We calculated net spin moment per atom, mean nearest-neighbour distance and density for 12 crystals that contain cobalt. The method was r2SCAN. The program was the unnamed code. The results are listed below.

<table>
<tr><th>crystal</th><th>net moment per atom (μB)</th><th>mean nearest-neighbour distance (Å)</th><th>density (g/cm³)</th></tr>
<tr><td>Fe2CoSn (F-43m)</td><td>1.6</td><td>2.5860</td><td>9.02</td></tr>
<tr><td>HfV3Co4 (Im-3m)</td><td>0.9</td><td>2.5675</td><td>9.03</td></tr>
<tr><td>Mn3Co3Pt2 (P4mm)</td><td>2.3</td><td>2.5603</td><td>11.24</td></tr>
<tr><td>CoPd (C2/m)</td><td>1.2</td><td>2.5206</td><td>10.45</td></tr>
<tr><td>MnFeCo6 (Fm-3m)</td><td>2.1</td><td>2.5198</td><td>8.52</td></tr>
<tr><td>Mn4Co3Ni (P4/mmm)</td><td>2.1</td><td>2.4718</td><td>8.07</td></tr>
<tr><td>Al2InFe3Co6 (Immm)</td><td>1.3</td><td>2.4373</td><td>8.01</td></tr>
<tr><td>BaCo2O3 (Cmmm)</td><td>0.4</td><td>1.9871</td><td>5.71</td></tr>
<tr><td>BaSrCo4O6 (C2/m)</td><td>0.3</td><td>1.9827</td><td>5.53</td></tr>
<tr><td>Co8BC3 (C2/m)</td><td>0.5</td><td>1.8904</td><td>7.85</td></tr>
<tr><td>TiCoF6 (Fm-3m)</td><td>0.4</td><td>1.8886</td><td>3.17</td></tr>
<tr><td>CoAs2O6 (P-31m)</td><td>0.3</td><td>1.8653</td><td>5.70</td></tr>
</table>

- Where the mean nearest-neighbour distance is larger, the density is usually higher too.
- Fe2CoSn and Mn3Co3Pt2 run against this tendency. The mean nearest-neighbour distance of Fe2CoSn is larger, at 2.5860 Å against 2.5603 Å. Yet its density is lower, at 9.02 g/cm³ against 11.24 g/cm³.
- Co8BC3 and TiCoF6 share almost the same mean nearest-neighbour distance: 1.8904 Å against 1.8886 Å. Their density differs clearly: 7.85 g/cm³ against 3.17 g/cm³.